Computed defect formation energy and density of states near the Fermi level for silicon vacancies

Listed below are 7 silicon vacancies together with their defect formation energy and density of states near the Fermi level, as calculated with r2SCAN using VASP 6.6.1.

```
crystal,crystal structure,defect,defect formation energy (eV),DOS within 0.4 eV of the Fermi level (states/eV per atom)
Ta3NbSiC3,Immm,"Si vacancy, cell of 31 atoms",-3.15,0.373
TiTaSi4,Amm2,"Si vacancy (site 2 of 4), cell of 29 atoms",-0.70,0.306
TaAlSiC,R3m,"Si vacancy, cell of 27 atoms",1.48,0.282
HfPtSi2,Pmc2_1,"Si vacancy (next to 4 Hf, 2 Pt and 4 Si), cell of 31 atoms",2.04,0.443
LaPt3Si,P4mm,"Si vacancy, cell of 29 atoms",2.52,0.376
Si9GeC2,Cm,"Si vacancy (site 9 of 9), cell of 23 atoms",2.60,0.203
W3Mo2Si10,C2/m,"Si vacancy (next to 1 Mo, 5 Si and 4 W), cell of 29 atoms",2.89,0.323
```

The values in the table reveal no clear connection between defect formation energy and density of states near the Fermi level. The mean density of states near the Fermi level is 0.286 states/eV per atom among the 3 crystals that contain carbon and 0.362 states/eV per atom among the others.

Only neutral defects are considered, and their energies assume atoms exchanged with the pure elements.